**Calculated outward shift of the neighbours, maximum shift of a host atom and defect formation energy of point defects in crystals that contain sulfur**

The table below lists the outward shift of the neighbours, maximum shift of a host atom and defect formation energy of 14 point defects in crystals that contain sulfur, all calculated with LDA in VASP.

```
crystal,crystal structure,defect,mean outward shift of neighbours (Å),max. shift of a host atom (Å),defect formation energy (eV)
MnCr2S4,spinel,"Cr-on-Mn antisite, cell of 28 atoms",-0.01,0.03,0.090
MoS2,–,"S-on-Mo antisite, sheet, cell of 36 atoms",0.06,0.10,2.722
Lu2CdS4,spinel,"Lu vacancy, cell of 27 atoms",0.02,0.16,9.338
Ge2SeS,R3m,"Ge-on-Se antisite, cell of 28 atoms",-0.13,0.16,1.703
Pt2TeS,–,"S vacancy, sheet, cell of 35 atoms",0.17,0.17,2.089
AlInS3,P6_3/mmc,"In vacancy, cell of 29 atoms",-0.03,0.21,5.007
ZnIn2S4,spinel,"In vacancy, cell of 27 atoms",-0.11,0.26,5.122
ZrSnS4,Imma,"S-on-Sn antisite, cell of 24 atoms",-0.09,0.27,2.027
BiSb3Te4S2,Cm,"Te-on-Sb antisite (site 2 of 3), cell of 30 atoms",0.11,0.37,0.814
Sb4Te3S3,C2/m,"S-on-Sb antisite (site 2 of 2), cell of 30 atoms",0.08,0.45,1.192
PdS2,Pbca,"Pd-on-S antisite, cell of 24 atoms",-0.08,0.46,2.925
Ta3SnS6,P6_3/mcm,"Ta-on-Sn antisite, cell of 40 atoms",-0.37,0.50,-0.525
Cd3TeS2,P3m1,"Te vacancy, −3% biaxial strain in the (0001) plane, cell of 23 atoms",-0.32,0.65,1.159
Zn5CdTe3S3,P3m1,"Zn vacancy (site 5 of 5), cell of 35 atoms",0.15,0.92,2.408
```

With 0.17 Å, the S vacancy in Pt2TeS shows the largest outward shift of the neighbours of the set, whereas the Ta-on-Sn antisite in Ta3SnS6, at -0.37 Å, shows the smallest outward shift of the neighbours. Judging from these values, defect formation energy and outward shift of the neighbours are not related in any evident manner.

All defects considered here are neutral. Their energies refer to atoms exchanged with the pure elements.